# Computed band gaps of crystals that contain nitrogen

The table below lists the band gaps of 11 crystals that contain nitrogen, calculated with HSE06 in VASP 6.6.1. All structures were first relaxed with PBEsol, and the properties were then calculated on those geometries. Unlike the other columns, the mean atomic mass comes from the formula alone and not from the calculations.

| crystal | structure | band gap (eV) | mean atomic mass (u) |
|---|---|---|---|
| Si3N4 | P31c | 6.130 | 20.04 |
| SiGe3N4O2 | P1 | 4.887 | 33.40 |
| NaScNCl | R3m | 4.723 | 29.35 |
| HfSi3Ge2N8 | Pm | 3.891 | 37.15 |
| ScGa3N4 | Cm | 3.453 | 38.77 |
| ScGa2InN4 | P-42m | 2.970 | 44.41 |
| TaZnCdN3 | C2/m | 2.188 | 66.79 |
| YGa2N3 | Immm | 2.109 | 45.06 |
| Ta3GeN | Cmcm | 0.000 | 125.90 |
| Zr4Cr3N7 | C2/m | 0.000 | 44.21 |
| Gd3InN | Pm-3m | 0.000 | 120.12 |

The crystals ScGa2InN4 and Zr4Cr3N7 have nearly the same mean atomic mass, 44.41 u and 44.21 u, but their band gap differs clearly, at 2.970 eV and 0.000 eV. The mean atomic mass and the band gap largely move against each other, and a smaller band gap is found mostly among the crystals whose mean atomic mass is higher.

Among the crystals that break the pattern are TaZnCdN3 and Zr4Cr3N7, where a higher mean atomic mass for TaZnCdN3 (66.79 u against 44.21 u) goes with a larger band gap (2.188 eV against 0.000 eV). Taking only the 3 crystals that contain silicon, the band gap averages 4.969 eV, whereas the others average 1.930 eV.